# Results for crystals of three elements: transverse speed of sound and maximum zone-centre phonon frequency without LO shift

The following table gives the transverse speed of sound and maximum zone-centre phonon frequency without LO shift of 10 crystals of three elements. Every value in it was calculated with PET-OMat-S in UPET 0.3.1.

```
crystal      structure  transverse speed of sound (km/s)  max. phonon at Γ, no LO shift (cm⁻¹)
Al2B3Sb5           R3m                               2.7                                568.51
Li5HfP3           C2/c                               3.1                                443.37
Co3NiSi2        P2_1/m                               3.6                                408.54
TiFePd            Imma                               2.8                                357.52
Eu2AlPd2          Fdd2                               1.7                                302.48
TaVFe2          P4/mmm                               2.6                                289.86
Co2NiIr         P2_1/m                               2.9                                261.82
TiNbMo2           Imm2                               2.4                                248.25
AlCuAg    half-Heusler                               0.9                                225.37
Zn2HgTe3            P1                               1.6                                197.43
```

On the whole, crystals with a higher transverse speed of sound also have a higher maximum zone-centre phonon frequency without LO shift, though the rule is not strict. I would point to Co3NiSi2 and Al2B3Sb5 as a case that goes against this. Although Co3NiSi2 has the higher transverse speed of sound (3.6 km/s, compared with 2.7 km/s), its maximum zone-centre phonon frequency without LO shift (408.54 cm⁻¹) is lower than that of Al2B3Sb5 (568.51 cm⁻¹). Likewise, Co2NiIr has a higher transverse speed of sound than Eu2AlPd2, at 2.9 km/s compared with 1.7 km/s, while its maximum zone-centre phonon frequency without LO shift, 261.82 cm⁻¹, is lower than that of Eu2AlPd2, which is 302.48 cm⁻¹. If we sort the table by maximum zone-centre phonon frequency without LO shift, Zn2HgTe3 comes at one end with 197.43 cm⁻¹ and Al2B3Sb5 at the other with 568.51 cm⁻¹.